## Data set on crystals of space group Pm, with extinction coefficient at 193 nm, reflectance at 589 nm and band gap

For 6 crystals of space group Pm, extinction coefficient at 193 nm, reflectance at 589 nm and band gap were calculated with TASK in VASP and are given in the table. Before these calculations, the structures had been relaxed with r2SCAN. Unlike the other columns, the mean atomic mass followed directly from the formula.

```
crystal	extinction coefficient at 193 nm	mean atomic mass (u)	reflectance at 589 nm (%)	band gap (eV)
Si3Sn3N8	0.571	39	12.73	2.645
AlGa4In3N8	0.963	48	17.75	1.728
Si3Sn3P8	2.374	49	34.59	0.000
AlGa4In3Sb8	2.452	102	34.54	0.185
AlGa4In3As8	2.704	78	29.20	0.839
AlGa4In3P8	2.796	56	25.34	1.842
```

In most pairs of crystals, the one with the larger band gap had the lower reflectance at 589 nm. AlGa4In3P8 and AlGa4In3N8 did not fit the tendency. AlGa4In3P8 had the larger band gap, 1.842 eV against 1.728 eV, and still the higher reflectance at 589 nm, 25.34 % against 17.75 %. At the top of the range in reflectance at 589 nm stood Si3Sn3P8 with 34.59 %, and at the bottom Si3Sn3N8 with 12.73 %.